### Computed effective hole mass, band gap and formation energy of crystals that contain lithium

I ran PBEsol calculations in VASP 6.6.1 for 10 crystals that contain lithium, and the table gives the effective hole mass, band gap and formation energy that came out of them. The mean atomic mass is not a result of the calculations. It follows from the formula.

| crystal | structure | mean atomic mass (u) | hole mass (mₑ) | band gap (eV) | formation energy (eV/atom) |
|---|---|---|---|---|---|
| Na3LiAl4O8 | C2 | 19 | 2.5 | 3.8 | -2.6546 |
| Li4Nb4SO7 | Cm | 34 | 0.7 | 1.3 | -2.3239 |
| Li4AlGa3O8 | P1 | 24 | 1.2 | 3.6 | -2.2766 |
| LiMg2GaS4 | I-42m | 32 | 0.7 | 3.2 | -1.2214 |
| Li2BeSnS4 | I-4 | 34 | 0.6 | 2.5 | -0.9692 |
| Li2InBiS4 | C2/m | 58 | 0.5 | 1.3 | -0.8468 |
| KLiS2 | P6_3/mmc | 28 | 1.0 | 1.6 | -0.7916 |
| Li9BiSb2 | Immm | 43 | 0.3 | 0.6 | -0.6246 |
| Li12Bi3Sb | Pm-3m | 52 | 0.2 | 0.4 | -0.5898 |
| LiGaC | half-Heusler | 30 | 0.3 | 0.9 | 0.1057 |

A larger band gap usually goes with a larger effective hole mass here. Compare LiMg2GaS4 with KLiS2. Although LiMg2GaS4 has the larger band gap, 3.2 eV against 1.6 eV, its effective hole mass of 0.7 mₑ is smaller than that of KLiS2, 1.0 mₑ. The band gap ranges from 0.4 eV for Li12Bi3Sb to 3.8 eV for Na3LiAl4O8. The mean band gap is 0.8 eV for the 3 crystals that contain bismuth and 2.4 eV for all other crystals here.